We tabulate the gap between filled and empty levels and defect formation energy for 6 point defects in crystals that contain silicon. Every entry was calculated. The method is PBE, and the program is Quantum ESPRESSO.

```
crystal   crystal structure                                      defect  gap between filled and empty levels (eV)  defect formation energy (eV)
PtRuSiGe               P2_1                Si vacancy, cell of 31 atoms                                      0.00                         1.125
Si2Ge                  C2/m  Si vacancy (site 2 of 4), cell of 35 atoms                                      0.00                         2.597
SiGe2                    Pm  Si vacancy (site 1 of 4), cell of 23 atoms                                      0.00                         2.300
SiGe                     Pm  Si vacancy (site 2 of 4), cell of 31 atoms                                      0.00                         2.514
SiC                  P6_3mc  Si vacancy (site 2 of 3), cell of 47 atoms                                      0.42                         6.862
SiGeO4                 P2_1                Si vacancy, cell of 23 atoms                                      0.88                        15.104
```

Crystals with a higher defect formation energy mostly have a larger gap between filled and empty levels as well. This is a tendency, not a strict rule. The defect formation energy ranges from 1.125 eV to 15.104 eV. The low end is the Si vacancy in PtRuSiGe. The high end is the Si vacancy in SiGeO4.